# Table of surface energy and mean nearest-neighbour distance for films with (100) faces

The table lists surface energy and mean nearest-neighbour distance for 11 films with (100) faces, calculated with LDA in VASP.

| crystal | crystal structure | film | surface energy (J/m²) | mean nearest-neighbour distance (Å) |
|---|---|---|---|---|
| MoSnO4(100) | Cmmm | 9.9 Å | 0.851 | 1.9833 |
| Ru5Si3(100) | Pbam | 10.4 Å | 2.886 | 2.3770 |
| Sc3CoC4(100) | Immm | 6.8 Å | 2.520 | 1.7999 |
| AlNi2Bi(100) | Pmn2_1 | 3.9 Å | 1.291 | 2.3515 |
| LaAuSb2(100) | P4/nmm | 4.4 Å | 0.911 | 2.8217 |
| LaNiBN(100) | P4/nmm | 7.4 Å | 1.878 | 1.8305 |
| LaRhO3(100) | Pnma | 11.4 Å | 1.641 | 2.0652 |
| Mg2ZnO3(100) | P2_1/m | 15.3 Å | 3.008 | 2.0061 |
| TaAlO4(100) | I-4m2 | 5.7 Å | 1.389 | 1.8368 |
| TaNbAsP(100) | Imm2 | 8.3 Å | 2.870 | 2.4714 |
| WMoN2(100) | Pnnm | 7.3 Å | 2.512 | 2.0898 |

The table shows no clear relation between mean nearest-neighbour distance and surface energy. With almost equal mean nearest-neighbour distances, 2.0652 Å for LaRhO3(100) and 2.0898 Å for WMoN2(100), the two crystals still differ clearly in surface energy: 1.641 J/m² against 2.512 J/m². LaAuSb2(100) has the largest mean nearest-neighbour distance in the table (2.8217 Å), and Sc3CoC4(100) has the smallest mean nearest-neighbour distance (1.7999 Å).